## Table of net spin moments per atom for crystals that contain germanium

Using the unnamed code with r2SCAN, we computed net spin moments per atom for 15 crystals that contain germanium. The values follow. Structures were relaxed beforehand with PBE. Unlike the other columns, the mean atomic mass follows from the formula alone.

\begin{tabular}{lrrr}
\hline
crystal & structure & mean atomic mass (u) & net moment per atom (μB) \\
\hline
HfFeGe & P-62m & 102 & 0.652 \\
V2CoNiSiGe & I2\_12\_12\_1 & 53 & 0.167 \\
Co3RuSi3Ge & R3 & 54 & 0.205 \\
Fe7Ge4 & P-6m2 & 62 & 1.478 \\
TiPd6Si3Ge3 & P3m1 & 76 & 0.098 \\
Co8Si3Ge & Pm & 52 & 0.531 \\
Mn2HgIr4Ge & R-3m & 144 & 1.058 \\
Co3RuSiGe & Pm & 63 & 0.496 \\
FeGeO3 & C2/c & 35 & 0.801 \\
Co3IrSiGe & Pm & 78 & 0.506 \\
ScFeGe & P-62m & 58 & 0.896 \\
Co8Si7Ge & Pm & 46 & 0.226 \\
Co3PdSiGe & Pm & 64 & 0.460 \\
Fe3Ge & Cu3Au type & 60 & 1.935 \\
V2CoNiGe2 & P-4m2 & 61 & 0.167 \\
\hline
\end{tabular}

The largest net spin moment per atom belongs to Fe3Ge (1.935 μB), the smallest to TiPd6Si3Ge3 (0.098 μB). Here the net spin moment per atom and the mean atomic mass are not clearly related. Mean net spin moment per atom: 1.152 μB for the 5 crystals that contain iron, 0.391 μB for the others.